We calculated the band gap and density of 13 crystals with the rock-salt structure with r2SCAN+rVV10, running the calculations in the unnamed code. The table gathers the results. Note the difference in origin: the mean atomic mass follows from the formula, not from the calculations.

| crystal | mean atomic mass (u) | band gap (eV) | density (g/cm³) |
|---|---|---|---|
| NaH | 12.00 | 4.39 | 1.5 |
| TiC | 29.94 | 0.00 | 4.9 |
| CsH | 66.96 | 2.54 | 3.6 |
| ZrN | 52.62 | 0.00 | 7.3 |
| TaC | 96.48 | 0.00 | 14.5 |
| SnTe | 123.16 | 0.05 | 6.5 |
| KBr | 59.50 | 5.05 | 2.8 |
| KI | 83.00 | 4.58 | 3.2 |
| PbSe | 143.09 | 0.56 | 8.2 |
| NaF | 20.99 | 7.29 | 2.9 |
| SrO | 51.81 | 3.75 | 5.1 |
| EuO | 83.98 | 0.00 | 8.4 |
| CaO | 28.04 | 4.16 | 3.4 |

For density, the table runs from 1.5 g/cm³ for NaH up to 14.5 g/cm³ for TaC. There is a tendency here, though not a strict law. A larger band gap generally goes with a lower density. Not every pair follows this rule. PbSe has a larger band gap than TiC (0.56 eV against 0.00 eV), yet its density is higher: 8.2 g/cm³ against 4.9 g/cm³. The same kind of deviation appears for NaF and NaH. Although NaF has the larger band gap of the two (7.29 eV versus 4.39 eV), its density is higher: 2.9 g/cm³ for NaF and 1.5 g/cm³ for NaH.